The table lists the electron affinity and band gap of 11 films that contain tellurium, calculated with LDA in GPAW 26.7.0. Before these calculations, the structures had been relaxed with another method, r2SCAN.

```
crystal            crystal structure    film  electron affinity (eV)  band gap (eV)
Zn3TeSeS(100)                   Imm2   4.0 Å                   3.442          2.027
MgPbTeSe(11-20)                  R3m   4.3 Å                   3.583          1.811
MgZn2Te3(11-20)                 P3m1   6.5 Å                   3.794          1.793
SrCaTe2(110)                  P4/mmm   9.7 Å                   2.983          1.772
Cs2TeI6(111)                   Fm-3m   6.7 Å                   4.368          1.636
Pb4Te2SeS(010)                  C2/m   4.4 Å                   3.490          1.364
GeSn2Te2Se(11-20)               P3m1   4.3 Å                   3.894          0.913
InTlTe2(101)                  I4/mcm  10.9 Å                   4.321          0.771
SnPbTe2(110)                  P4/mmm  12.7 Å                   3.865          0.723
PbTe(11-20)                NiAs type  13.5 Å                   3.995          0.511
HgTe(110)                zinc blende  11.5 Å                   4.760          0.334
```

On the whole, the electron affinity is smaller where the band gap is larger. The tendency does not hold for Cs2TeI6(111) and SnPbTe2(110): Cs2TeI6(111) has the larger band gap, 1.636 eV against 0.723 eV, but a larger electron affinity, 4.368 eV against 3.865 eV.